# The defect formation energy and maximum shift of a host atom of point defects in crystals that contain magnesium

The following table holds the defect formation energy and maximum shift of a host atom of 10 point defects in crystals that contain magnesium. Each value was obtained from a SevenNet-l3i5 calculation in SevenNet.

```
crystal     crystal structure                                      defect  defect formation energy (eV)  max. shift of a host atom (Å)
Mg2TiO4                  Imma         Mg-on-Ti antisite, cell of 28 atoms                         6.160                           0.12
MgSe                rock salt           Mg interstitial, cell of 33 atoms                         3.929                           0.53
MgGeN2                 Pna2_1           Ge interstitial, cell of 33 atoms                         6.566                           1.20
MgZn3O4                  P3m1  Mg vacancy (site 2 of 2), cell of 47 atoms                         7.778                           0.51
MgCu2             cubic Laves         Mg-on-Cu antisite, cell of 24 atoms                         0.634                           0.07
Mg2ZnCdO4                P3m1           Zn interstitial, cell of 33 atoms                         1.906                           1.39
Mg3Zn2CdO6               P3m1  Mg vacancy (site 2 of 3), cell of 35 atoms                         8.029                           0.35
MgZn2As2P4              P-42m         As-on-Mg antisite, cell of 36 atoms                         1.125                           0.16
NaMgF3                   Pnma   F vacancy (3-fold site), cell of 39 atoms                         5.573                           0.24
MgZn4Cd3O8               P3m1           Zn interstitial, cell of 33 atoms                         1.769                           1.57
```

The defect formation energy is highest for the Mg vacancy in Mg3Zn2CdO6 (8.029 eV). It is lowest for the Mg-on-Cu antisite in MgCu2 (0.634 eV). The maximum shift of a host atom and the defect formation energy show no clear relation in this table.

All defects considered here carry no charge. Their energies are given for exchange of atoms with the pure elements.